### Computed values of transverse speed of sound, estimated Vickers hardness and Poisson's ratio for crystals that contain silicon

For 13 crystals that contain silicon, the transverse speed of sound, estimated Vickers hardness and Poisson's ratio were calculated with PET-OMAD-S, using UPET 0.3.1. The results are given in the table below.

```
crystal     structure  transverse speed of sound (km/s)  estimated Vickers hardness (GPa)  Poisson's ratio
Si3C5           P-43m                             8.373                                35             0.13
Si7SnC8         F-43m                             6.137                                22             0.21
Si3Ge5          P-43m                             3.217                                 7             0.24
Si4Ge2SnC3         Cm                             4.084                                11             0.25
Si3Ge             R3m                             3.896                                 7             0.26
Si14GeSn        P-42m                             3.953                                 7             0.27
Si2Ge3Sn       Pmn2_1                             2.767                                 5             0.27
Si3Ge3N8           Cc                             4.966                                16             0.27
Si11Sn             Cm                             3.959                                 7             0.27
Si7C3             R3m                             4.731                                10             0.28
Si7GeSn2          R3m                             3.091                                 5             0.29
Si2Ge3Sn3        Pmm2                             2.310                                 4             0.29
Si5Ge3Sn2         R3m                             2.640                                 4             0.31
```

The Poisson's ratio is highest for Si5Ge3Sn2, at 0.31, and lowest for Si3C5, at 0.13. The table shows a tendency for the Poisson's ratio to be lower in crystals whose estimated Vickers hardness is higher.

The tendency does not hold for every pair. For Si3Ge3N8, the estimated Vickers hardness is higher than for Si3Ge5 (16 GPa and 7 GPa), but the Poisson's ratio is higher (0.27 and 0.24). Separating the 4 crystals that contain carbon from the rest gives a mean Poisson's ratio of 0.22 for the former and 0.27 for the latter.